Please find below the transverse speed of sound, minimum optical phonon frequency and mean nearest-neighbour distance of 6 crystals of space group I4/mmm, which I calculated with LDA in CP2K 2026.2.

| crystal | transverse speed of sound (km/s) | min. optical phonon at Γ (cm⁻¹) | mean nearest-neighbour distance (Å) |
|---|---|---|---|
| MnSi2 | 5.0 | 281.9 | 2.388 |
| VCo2Si2 | 3.6 | 135.4 | 2.276 |
| Ca4Sb2O | 3.1 | 82.1 | 2.626 |
| Ge3Te2S | 2.7 | -132.9 | 2.739 |
| Ca4Bi2O | 2.5 | 61.7 | 2.651 |
| SnPb2SeS2 | 2.2 | 30.6 | 2.887 |

There is a general tendency for the mean nearest-neighbour distance to be smaller where the minimum optical phonon frequency is higher. For MnSi2 and VCo2Si2 the tendency is reversed. The minimum optical phonon frequency is 281.9 cm⁻¹ for MnSi2 and 135.4 cm⁻¹ for VCo2Si2, while the mean nearest-neighbour distance is 2.388 Å and 2.276 Å, so that the mean nearest-neighbour distance of MnSi2 is larger despite its higher minimum optical phonon frequency. Of the crystals in the table, MnSi2 has the highest minimum optical phonon frequency, at 281.9 cm⁻¹, and Ge3Te2S has the lowest minimum optical phonon frequency, at -132.9 cm⁻¹. For the phonon frequencies in the table, a minus sign marks an imaginary frequency. A structure with such a frequency is not stable as it stands.